# Table of maximum atomic spin moment, density of states near the Fermi level and degree of spin polarisation near the Fermi level for crystals of space group Cmmm

I used VASP with TPSS to calculate the maximum atomic spin moment, density of states near the Fermi level and degree of spin polarisation near the Fermi level for 9 crystals of space group Cmmm. The table gives the values I obtained. Before these calculations, I had relaxed the crystal structures with PBEsol. I added the mean atomic mass for comparison. It is taken from the formula and is not an output of the calculations.

```
crystal,max. spin moment of an atom (μB),mean atomic mass (u),DOS within 0.2 eV of the Fermi level (states/eV per atom),degree of spin polarisation (%)
CrRhS2O2,2.3,42,0.5,57
MnCu3,3.4,61,0.5,36
Fe2CoPt,2.7,91,0.9,59
RhMoS2O2,1.0,49,0.5,26
VFeO4,1.3,28,0.5,71
ZrFeH2,1.1,37,0.6,12
MnAu3,4.0,161,0.4,28
Fe2CoNi,2.6,57,0.9,54
Cr4CN3,2.1,33,0.7,47
```

There is a rough trend in the table. The crystals with a larger maximum atomic spin moment usually also have a higher mean atomic mass. I noticed at least one case that does not fit. With 2.1 μB, the maximum atomic spin moment of Cr4CN3 is larger than the 1.0 μB of RhMoS2O2, but the mean atomic mass of Cr4CN3 is lower, at 33 u against 49 u. At the top of the range for maximum atomic spin moment is MnAu3 with 4.0 μB, and at the bottom is RhMoS2O2 with 1.0 μB.